# Computed values of Debye temperature and mean nearest-neighbour distance for crystals of space group P-4m2

Listed here are the Debye temperature and mean nearest-neighbour distance of 15 crystals of space group P-4m2, each value calculated with PET-OMat-S in UPET 0.3.1.

| crystal | elastic Debye temperature (K) | mean nearest-neighbour distance (Å) |
|---|---|---|
| Hf2AlAsTe2 | 245 | 2.830 |
| Fe2Pd3Pt3 | 305 | 2.752 |
| La2O3 | 351 | 2.421 |
| Hf2TiVMo8 | 313 | 2.784 |
| Ga2In4Sb3As3 | 219 | 2.668 |
| Al3CuAs2Se2 | 336 | 2.452 |
| Hf3WO8 | 448 | 2.103 |
| AlBAs2 | 472 | 2.239 |
| MnFeNi3Pt3 | 350 | 2.598 |
| CrFeN2 | 438 | 1.856 |
| SiGe2Sn | 305 | 2.515 |
| NiPd2RuGe2 | 269 | 2.448 |
| GaInSb2 | 205 | 2.754 |
| MnCo2Ni4Ru | 443 | 2.515 |
| HfCoNi | 341 | 2.557 |

Where the Debye temperature is higher, the mean nearest-neighbour distance tends to be smaller. The tendency does not hold for MnFeNi3Pt3 and NiPd2RuGe2. The Debye temperature of MnFeNi3Pt3 is higher (350 K against 269 K), but its mean nearest-neighbour distance (2.598 Å) is larger than that of NiPd2RuGe2 (2.448 Å). The tendency likewise fails for Hf2TiVMo8 and Ga2In4Sb3As3. With 313 K, Hf2TiVMo8 has the higher Debye temperature of the two (Ga2In4Sb3As3: 219 K), and still its mean nearest-neighbour distance of 2.784 Å is larger than the 2.668 Å of Ga2In4Sb3As3. The Debye temperature ranges from 205 K for GaInSb2 to 472 K for AlBAs2.